Below are the defect formation energy and outward shift of the neighbours for 9 niobium vacancies. All values come from SevenNet-0 calculations that I ran in SevenNet 0.13.0.

<table>
<tr><th>crystal</th><th>crystal structure</th><th>defect</th><th>defect formation energy (eV)</th><th>mean outward shift of neighbours (Å)</th></tr>
<tr><td>TaNb3C4</td><td>Pm-3m</td><td>Nb vacancy, cell of 31 atoms</td><td>3.526</td><td>0.021</td></tr>
<tr><td>TaNbC</td><td>P2/m</td><td>Nb vacancy, cell of 23 atoms</td><td>3.881</td><td>0.049</td></tr>
<tr><td>TiNbCo4</td><td>F-43m</td><td>Nb vacancy, cell of 23 atoms</td><td>1.952</td><td>−0.049</td></tr>
<tr><td>Nb2AsP</td><td>Imm2</td><td>Nb vacancy (next to 4 As and 2 P), +2% biaxial strain in the (001) plane, cell of 35 atoms</td><td>1.899</td><td>−0.063</td></tr>
<tr><td>Nb2CN</td><td>Imm2</td><td>Nb vacancy, cell of 31 atoms</td><td>2.565</td><td>0.094</td></tr>
<tr><td>NbWC2</td><td>P-6m2</td><td>Nb vacancy, cell of 31 atoms</td><td>3.108</td><td>0.025</td></tr>
<tr><td>NbP</td><td>I4_1md</td><td>Nb vacancy, +1% biaxial strain in the (001) plane, cell of 35 atoms</td><td>0.312</td><td>−0.042</td></tr>
<tr><td>NbC</td><td>zinc blende</td><td>Nb vacancy, cell of 31 atoms</td><td>5.003</td><td>0.322</td></tr>
<tr><td>Nb3WSi8</td><td>Immm</td><td>Nb vacancy (site 1 of 2), cell of 35 atoms</td><td>2.336</td><td>−0.070</td></tr>
</table>

Outward shift of the neighbours and defect formation energy broadly move together. Most crystals with a larger outward shift of the neighbours also have a higher defect formation energy. Not every crystal fits. Compared with the Nb vacancy in Nb3WSi8, the Nb vacancy in NbP has a larger outward shift of the neighbours (−0.042 Å versus −0.070 Å) but a lower defect formation energy (0.312 eV versus 2.336 eV). The Nb vacancy in Nb2CN and the Nb vacancy in TaNb3C4 do not follow the tendency either. With 0.094 Å against 0.021 Å, the Nb vacancy in Nb2CN has the larger outward shift of the neighbours, but its defect formation energy is lower, at 2.565 eV compared with 3.526 eV for the Nb vacancy in TaNb3C4. No crystal in the table exceeds the Nb vacancy in NbC in defect formation energy (5.003 eV), and none falls below the Nb vacancy in NbP (0.312 eV).

All defects here are neutral. Their energies refer to atoms exchanged with the pure elements.